**Crystals that contain niobium compared by shear modulus and elastic constant C33**

The table lists shear modulus and elastic constant C33 for 15 crystals that contain niobium, calculated at the PET-MAD-S 1.6 level with UPET 0.3.1.

| crystal | shear modulus (GPa) | C33 (GPa) |
|---|---|---|
| Ba2HfNbO6 (P4/mmm) | 104.26 | 329.29 |
| TaNb3N4 (P-6m2) | 182.81 | 591.20 |
| HfNb2V2N5 (R3m) | 101.73 | 391.45 |
| Ta2Nb3P5 (P-6m2) | 112.70 | 359.75 |
| TaNb2Si3C6 (P3m1) | 114.28 | 439.51 |
| TiNbCN (P3m1) | 133.16 | 575.73 |
| Nb8Au (I4/mmm) | 37.50 | 182.73 |
| NbAl5 (P6_322) | 49.99 | 225.91 |
| ZrNbN2 (P3m1) | 102.55 | 327.29 |
| Nb4Al3 (P6/mmm) | 104.88 | 337.01 |
| NbVBC (P3m1) | 175.82 | 492.00 |
| TaNb2Ru9 (P4/mmm) | 86.31 | 290.99 |
| Nb7Mo (I4/mmm) | 20.15 | 158.87 |
| NbSi2 (P6_222) | 146.47 | 395.31 |
| TaNb2AlW4 (P4/mmm) | 86.32 | 299.43 |

A higher shear modulus tends to go with a higher elastic constant C33. An exception is Ba2HfNbO6: its shear modulus is higher than that of HfNb2V2N5 (104.26 GPa against 101.73 GPa), yet its elastic constant C33 is lower (329.29 GPa against 391.45 GPa). A mean elastic constant C33 of 502.41 GPa holds for the 3 crystals that contain carbon, compared with 324.10 GPa for the others.